Table of lattice parameter a, elastic constant C44 and density for crystals with the rock-salt structure

This table gathers calculated lattice parameter a, elastic constant C44 and density for 13 crystals with the rock-salt structure. The calculations were done in GPAW with r2SCAN. We list the mean atomic mass for reference. It is worked out from the formula, not from the calculations.

```
crystal,mean atomic mass (u),a (Å),C44 (GPa),density (g/cm³)
AuBr,138,5.77,3,9.6
PbS,120,5.97,21,7.5
YTe,108,6.16,11,6.1
YSb,105,6.20,28,5.9
TaC,96,4.47,193,14.4
GeSn,96,5.73,13,6.8
BaS,85,6.44,19,4.2
LiI,67,6.03,15,4.0
InN,64,4.65,135,8.5
InC,63,4.79,59,7.7
YP,60,5.68,52,4.3
NbC,52,4.48,178,7.8
VC,31,4.16,211,5.8
```

Crystals with a higher elastic constant C44 mostly have a smaller lattice parameter a. YSb and AuBr go against this. Although YSb has the higher elastic constant C44 of the two, 28 GPa against 3 GPa, its lattice parameter a is larger, 6.20 Å against 5.77 Å. Replacing one element by heavier members of its group, VC 211 GPa, NbC 178 GPa, TaC 193 GPa, does not shift the elastic constant C44 the same way at every step.